Density and mean nearest-neighbour distance across crystals of four elements

The table lists density and mean nearest-neighbour distance for 13 crystals of four elements, calculated with PBEsol in VASP.

```
crystal,structure,density (g/cm³),mean nearest-neighbour distance (Å)
AlCuPt2F12,P-1,5.9,1.891
Sc3Ga3WO12,R3,5.8,1.930
Mg3ScAlO6,R3m,3.2,1.967
TaNbRu2O8,Immm,7.6,1.996
Sr2NbRuO6,C2/m,6.3,2.099
HfNbPb2O6,Fm-3m,9.6,2.187
PdPtIr2Si4,Pm,11.5,2.407
ZrZnCu2Se4,I-42m,5.5,2.424
TaReWP3,Cm,12.3,2.436
AlGa3Sb2As2,Amm2,5.1,2.524
Ga4TeSeS2,Fmm2,5.0,2.549
Cu3Ag3SnBi,Pmm2,10.2,2.701
Hg2BiSbAs2,Pm,9.1,2.828
```

Within these crystals, density says little about mean nearest-neighbour distance. Averaged over the 3 crystals that contain aluminium, density is 4.7 g/cm³. Over the remaining crystals it is 8.3 g/cm³.